Crystals that contain cadmium: Debye temperature and elastic constant C44

Each row of the table is one of 13 crystals that contain cadmium. The columns give the Debye temperature and elastic constant C44. All entries were obtained with PBEsol in VASP 6.6.1.

```
crystal             elastic Debye temperature (K)  C44 (GPa)
CdSnSb2 (P3m1)                             142.65      10.42
Cd3HgTe3S (R3m)                            160.15      12.57
K4CdAs2 (R-3m)                             170.53       4.94
CdHg2S3 (I-4m2)                            178.89      24.80
Cd3Hg3SeS5 (P3m1)                          180.08      13.46
ZnCd5Se3S3 (P3m1)                          210.53      15.16
CdS (wurtzite)                             218.22      15.03
Zn2CdSe3 (P3m1)                            233.87      19.35
CdPt3 (Cu3Au type)                         249.03      86.83
Al3Cd (P-6m2)                              296.80      27.00
CdCuO2 (P-4m2)                             303.58      15.09
CdFeO2 (P4/mmm)                            360.78      39.83
Sc2CdO4 (spinel)                           486.29      75.49
```

Crystals with a higher Debye temperature mostly have a higher elastic constant C44 as well. Compare CdS with CdHg2S3. CdS has the higher Debye temperature of the two, 218.22 K against 178.89 K. Its elastic constant C44 is still lower, 15.03 GPa against 24.80 GPa. This pair is an exception.

The 3 crystals that contain oxygen have a mean Debye temperature of 383.55 K. The others have a mean of 204.07 K. The Debye temperature ranges from 142.65 K for CdSnSb2 to 486.29 K for Sc2CdO4.